# Computed formation energy, minimum optical phonon frequency and Young's modulus of crystals of space group P6_3/mmc

For 14 crystals of space group P6_3/mmc, formation energy, minimum optical phonon frequency and Young's modulus were calculated with PET-MAD-S 1.6 in UPET. The table sums up what came out.

```
crystal,formation energy (eV/atom),min. optical phonon at Γ (cm⁻¹),Young's modulus (GPa)
ZrHfN2,-2.000,85.89,381.78
Zr2TiN,-0.922,50.42,176.16
Ta2CS,-0.889,66.03,258.93
TaMo2N3,-0.708,71.96,442.30
Ta4SiC3,-0.686,44.83,283.78
V4SiC3,-0.614,69.71,364.37
InPd2,-0.548,-33.20,87.26
LiBeAs,-0.544,71.75,89.00
HfV4C3,-0.514,10.20,90.72
K2AgAs,-0.374,35.58,27.25
K2HgAs,-0.370,31.02,14.98
CaCuN,-0.334,119.97,132.59
NaCuAs,-0.306,44.86,45.97
NaAgAs,-0.207,-59.18,58.86
```

The formation energy is highest for NaAgAs, at -0.207 eV/atom, and lowest for ZrHfN2, at -2.000 eV/atom. In most cases a higher Young's modulus goes along with a lower formation energy. Compare V4SiC3 with Zr2TiN: V4SiC3 has the higher Young's modulus, 364.37 GPa against 176.16 GPa, and still its formation energy is higher, -0.614 eV/atom against -0.922 eV/atom. The same kind of exception shows up for CaCuN and InPd2. Although CaCuN has the higher Young's modulus of the two (132.59 GPa vs. 87.26 GPa), its formation energy of -0.334 eV/atom is higher than the -0.548 eV/atom of InPd2. Taking the 4 crystals that contain nitrogen as one group, their mean formation energy is -0.991 eV/atom, while the rest of the table averages -0.505 eV/atom. If a frequency in the table is negative, it is really an imaginary frequency, and the structure it belongs to is not stable in this form.